Using PBEsol as implemented in VASP, the density of states near the Fermi level and mean nearest-neighbour distance were calculated for 11 crystals of two elements. The results are shown below. The mean atomic mass is not a result of the calculations. It follows directly from the chemical formula.

| crystal | structure | mean atomic mass (u) | DOS within 0.2 eV of the Fermi level (states/eV per atom) | mean nearest-neighbour distance (Å) |
|---|---|---|---|---|
| FeTe | rock salt | 91.7 | 2.17 | 2.66 |
| CuIr2 | P4/mmm | 149.3 | 1.40 | 2.45 |
| Co5Cu | C2/m | 59.7 | 0.99 | 2.42 |
| FeCo | Pmm2 | 57.4 | 0.92 | 2.41 |
| Ir6Ru | C2/m | 179.2 | 0.89 | 2.69 |
| Fe5Ni3 | C2 | 56.9 | 0.84 | 2.42 |
| TaAl2 | P6_422 | 78.3 | 0.67 | 2.71 |
| Al4Ni3 | R-3m | 40.6 | 0.57 | 2.43 |
| RbHg2 | Imma | 162.2 | 0.56 | 3.25 |
| AlPd | CsCl type | 66.7 | 0.32 | 2.64 |
| AuBr | Cmcm | 138.4 | 0.21 | 2.79 |

If we order the crystals by mean nearest-neighbour distance, the mean atomic mass mostly increases along the list as well. Check TaAl2 and CuIr2 for yourself. TaAl2 has the larger mean nearest-neighbour distance (2.71 Å, against 2.45 Å for CuIr2), yet its mean atomic mass (78.3 u) is lower than that of CuIr2 (149.3 u). Likewise, Al4Ni3 and FeCo do not follow the tendency. For Al4Ni3 we find a mean nearest-neighbour distance of 2.43 Å and a mean atomic mass of 40.6 u, for FeCo a mean nearest-neighbour distance of 2.41 Å and a mean atomic mass of 57.4 u. So Al4Ni3 has the larger mean nearest-neighbour distance, while its mean atomic mass is lower. The mean nearest-neighbour distance ranges from 2.41 Å for FeCo up to 3.25 Å for RbHg2. Look at Ir6Ru (mean nearest-neighbour distance 2.69 Å, mean atomic mass 179.2 u) and TaAl2 (mean nearest-neighbour distance 2.71 Å, mean atomic mass 78.3 u): close in the one, clearly apart in the other.